Lanthanum-doped crystals, substitution energy, change in volume per atom and distance to the site's neighbours

This table holds the calculated substitution energy, change in volume per atom and distance to the site's neighbours of 16 lanthanum-doped crystals. The calculations were done in UPET at the PET-OMat-S level.

| crystal | crystal structure | defect | substitution energy (eV) | change in volume (%) | mean distance to neighbours (Å) |
|---|---|---|---|---|---|
| ZrHf2SnO8 | Pmmm | La-doped, cell of 24 atoms | 3.729 | 4.833 | 2.331 |
| Ti3AlC | Pm-3m | La-doped, cell of 40 atoms | 3.235 | 3.324 | 2.348 |
| ScBiO3 | R3c | La-doped, cell of 30 atoms | 0.997 | 4.469 | 2.397 |
| Sr2ZrHfO6 | I4/m | La-doped, cell of 40 atoms | -0.649 | -0.136 | 2.647 |
| YC2 | I4/mmm | La-doped, cell of 24 atoms | 0.386 | 2.668 | 2.724 |
| ThSc3As4 | Pm-3m | La-doped, cell of 32 atoms | -0.030 | 0.272 | 2.859 |
| ThWB4 | Cmmm | La-doped, cell of 24 atoms | 0.478 | 0.253 | 2.928 |
| Ca5P8 | C2/m | La-doped, cell of 26 atoms | -0.364 | 0.931 | 3.081 |
| YCo4B | P6/mmm | La-doped, cell of 36 atoms | 0.484 | 1.047 | 3.162 |
| YRu2Si2 | I4/mmm | La-doped, cell of 25 atoms | 0.212 | 1.345 | 3.259 |
| SrSi2 | P4_132 | La-doped, cell of 48 atoms | -0.300 | -0.355 | 3.263 |
| ThTc2Si2 | I4/mmm | La-doped, +1.6% biaxial strain in the (001) plane, cell of 25 atoms | 0.485 | 0.663 | 3.317 |
| SrPd5 | P6/mmm | La-doped, cell of 36 atoms | -1.380 | -0.164 | 3.364 |
| BaMg2Bi2 | P-3m1 | La-doped, cell of 30 atoms | 0.397 | -1.758 | 3.432 |
| Y | hcp | La-doped, cell of 36 atoms | 0.084 | 0.443 | 3.627 |
| BaMg2 | P6_3/mmc | La-doped, cell of 36 atoms | 0.185 | -1.610 | 3.817 |

- The change in volume per atom and the distance to the site's neighbours tend to move in opposite directions: where the change in volume per atom is larger, the distance to the site's neighbours is usually smaller.
- La-doped YRu2Si2 and La-doped Sr2ZrHfO6 go against this tendency. With a change in volume per atom of 1.345 %, La-doped YRu2Si2 is above La-doped Sr2ZrHfO6 (-0.136 %), while the distance to the site's neighbours of La-doped YRu2Si2, 3.259 Å, is larger than that of La-doped Sr2ZrHfO6, 2.647 Å.
- Likewise, La-doped Y does not follow the tendency when set beside La-doped SrSi2. Its change in volume per atom (0.443 %) is larger than that of La-doped SrSi2 (-0.355 %), while its distance to the site's neighbours (3.627 Å) is larger than that of La-doped SrSi2 (3.263 Å).